The table lists 7 crystals that contain tellurium with their density, shear modulus and volume per atom. All values were calculated with PBE+D3 in CP2K.

\begin{tabular}{lrrrr}
\hline
crystal & structure & density (g/cm³) & shear modulus (GPa) & volume per atom (Å³) \\
\hline
LiIn2AgTe4 & I-4 & 5.4 & 13 & 33.13 \\
In2TeSe & R3m & 5.4 & 13 & 33.30 \\
ZnCdTe2 & P3m1 & 5.6 & 16 & 31.99 \\
CdTe & zinc blende & 5.7 & 13 & 35.01 \\
InTe & NiAs type & 6.6 & 24 & 30.68 \\
BiSbTe2Se & R3m & 6.8 & 17 & 32.54 \\
HgTe & wurtzite & 7.6 & 11 & 35.77 \\
\hline
\end{tabular}

No clear link between the density and the volume per atom appears in these results. Divide the mean atomic mass by the volume per atom to get the density. If mass is in u and volume in Å³, a factor of 1.6605 gives g/cm³.